Computed values of longitudinal speed of sound, transverse speed of sound and density: crystals that contain indium

The table lists longitudinal speed of sound, transverse speed of sound and density for 7 crystals that contain indium, calculated with r2SCAN in GPAW.

| crystal | longitudinal speed of sound (km/s) | transverse speed of sound (km/s) | density (g/cm³) |
|---|---|---|---|
| AlInS3 (R3c) | 6.0 | 3.17 | 4.0 |
| In2CdSnAs4 (I-42m) | 4.1 | 2.22 | 5.6 |
| LaIn (CsCl type) | 3.5 | 1.80 | 6.8 |
| InAs (zinc blende) | 4.2 | 2.30 | 5.5 |
| GaIn2Sb2As (Imm2) | 4.0 | 2.22 | 5.6 |
| ZnIn2Se4 (P-42m) | 3.6 | 2.01 | 5.3 |
| In2SbP (P-4m2) | 4.1 | 2.25 | 5.3 |

Crystals with a higher transverse speed of sound tend to have a lower density. Against the trend, In2CdSnAs4, although its transverse speed of sound (2.22 km/s) is higher than that of ZnIn2Se4 (2.01 km/s), has a density of 5.6 g/cm³, which is higher than the 5.3 g/cm³ of ZnIn2Se4. Of all entries, LaIn has the highest density, 6.8 g/cm³, and AlInS3 the lowest density, 4.0 g/cm³.